Results for crystals of space group R32 that contain molybdenum: lattice parameter c, density of states near the Fermi level, mean nearest-neighbour distance and density

The table lists lattice parameter c, density of states near the Fermi level, mean nearest-neighbour distance and density for 6 crystals of space group R32 that contain molybdenum, calculated with r2SCAN in VASP.

\begin{tabular}{lrrrr}
\hline
crystal & c (Å) & DOS within 0.2 eV of the Fermi level (states/eV per atom) & mean nearest-neighbour distance (Å) & density (g/cm³) \\
\hline
Ta5Mo3 & 8.8856 & 0.9 & 2.66 & 14.16 \\
Hf3Mo3Sn2 & 9.1160 & 0.9 & 2.73 & 11.74 \\
Cr3Mo3Sn2 & 8.4943 & 0.8 & 2.53 & 9.38 \\
Cr3Mo3Ge2 & 8.2309 & 0.6 & 2.44 & 9.06 \\
Cr3Ga2Mo3 & 8.2333 & 0.6 & 2.44 & 8.96 \\
Cr3Mo3Si2 & 8.1409 & 0.6 & 2.41 & 7.99 \\
\hline
\end{tabular}

The data show a tendency for mean nearest-neighbour distance to increase with lattice parameter c: entries with a larger lattice parameter c mostly have a larger mean nearest-neighbour distance.